The table lists estimated Vickers hardness, longitudinal speed of sound, effective electron mass and Debye temperature for 9 crystals that contain antimony. All values were calculated with r2SCAN in VASP 6.6.1.

\begin{tabular}{lrrrrr}
\hline
crystal & structure & estimated Vickers hardness (GPa) & longitudinal speed of sound (km/s) & electron mass (mₑ) & elastic Debye temperature (K) \\
\hline
AlGaIn2Sb4 & P-4m2 & 4.14 & 4.02 & 0.03 & 237.8 \\
InAlSb2 & P-4m2 & 4.09 & 4.17 & 0.06 & 243.2 \\
Al2GaSbAs2 & P3m1 & 5.98 & 5.19 & 0.08 & 339.9 \\
Al2SbAs & R3m & 5.65 & 5.34 & 0.13 & 341.5 \\
Al3GaSb3As & R3m & 5.36 & 4.91 & 0.14 & 309.3 \\
Al4SbAs3 & P-43m & 6.23 & 5.69 & 0.20 & 372.6 \\
Al6SbAs5 & P3m1 & 6.41 & 5.80 & 0.32 & 383.0 \\
BSb & zinc blende & 13.73 & 6.11 & 0.33 & 482.5 \\
Al3Sb2As & Imm2 & 5.43 & 5.19 & 0.36 & 327.0 \\
\hline
\end{tabular}

As a rule, where the effective electron mass is larger, the longitudinal speed of sound is higher too. The tendency does not always hold. For Al3Sb2As, the effective electron mass is larger than for Al4SbAs3 (0.36 mₑ against 0.20 mₑ), and still its longitudinal speed of sound is lower (5.19 km/s against 5.69 km/s).